**Calculated formation energy, band gap and mean nearest-neighbour distance for crystals that contain scandium**

For 13 crystals that contain scandium we calculated the formation energy, band gap and mean nearest-neighbour distance with optB88-vdW in CP2K, and the table collects the results.

```
crystal	formation energy (eV/atom)	band gap (eV)	mean nearest-neighbour distance (Å)
Sc2GeTe4 (R3m)	-0.933	0.0	2.87
ScPt3 (Cu3Au type)	-1.106	0.0	2.83
Sc2AlAs3 (P-6m2)	-0.945	0.0	2.73
ScHfW2Mo2 (Imm2)	-0.089	0.0	2.83
Sc2CdS4 (spinel)	-1.854	1.0	2.56
YScAlN3 (Imm2)	-1.698	0.6	2.17
YScInN3 (Imm2)	-1.306	1.2	2.31
Sc2TeSe (P3m1)	-1.301	0.0	2.80
Sc2GaIn3N6 (Cm)	-0.643	1.1	2.22
Sc3AlC (Pm-3m)	-0.709	0.0	2.43
CaYScTe2Se2 (P2/m)	-1.731	0.6	2.82
Sc2TeSe (R-3m)	-1.466	0.0	2.78
YScGaN3 (Imm2)	-1.340	1.0	2.22
```

As a rough pattern, crystals with a larger band gap tend to have a smaller mean nearest-neighbour distance, though not every pair follows it. Not every pair fits. For CaYScTe2Se2 the band gap is 0.6 eV and for Sc3AlC it is 0.0 eV, so CaYScTe2Se2 is ahead there. Its mean nearest-neighbour distance, however, is larger: 2.82 Å for CaYScTe2Se2, 2.43 Å for Sc3AlC. These results say nothing about whether every crystal here can be made. Some are known only on paper.